This table holds minimum direct gaps of 9 crystals of space group P4/mmm. None of it is measured. I calculated everything with r2SCAN in GPAW 26.7.0. The structures were relaxed beforehand with PBEsol. Unlike the other columns, the mean atomic mass needs no calculation. The formula gives it.

<table>
<tr><th>crystal</th><th>minimum direct gap (eV)</th><th>mean atomic mass (u)</th></tr>
<tr><td>Tl3I2Br</td><td>2.177</td><td>158</td></tr>
<tr><td>GaPb2SbO6</td><td>1.332</td><td>70</td></tr>
<tr><td>TiSnPb2O6</td><td>2.160</td><td>68</td></tr>
<tr><td>Sc2BiIO4</td><td>2.608</td><td>61</td></tr>
<tr><td>Ba2HfTiO6</td><td>2.892</td><td>60</td></tr>
<tr><td>Sc2BiBrO4</td><td>2.665</td><td>55</td></tr>
<tr><td>Ba2TiSnO6</td><td>2.503</td><td>54</td></tr>
<tr><td>LuAl2BiO6</td><td>3.337</td><td>53</td></tr>
<tr><td>ScAlN2</td><td>1.143</td><td>25</td></tr>
</table>

Sorting by minimum direct gap gives no clear order in the mean atomic mass. The minimum direct gap ranges from 1.143 eV for ScAlN2 to 3.337 eV for LuAl2BiO6.

I cannot tell from these calculations whether every crystal here can be made. Some of them exist only on paper.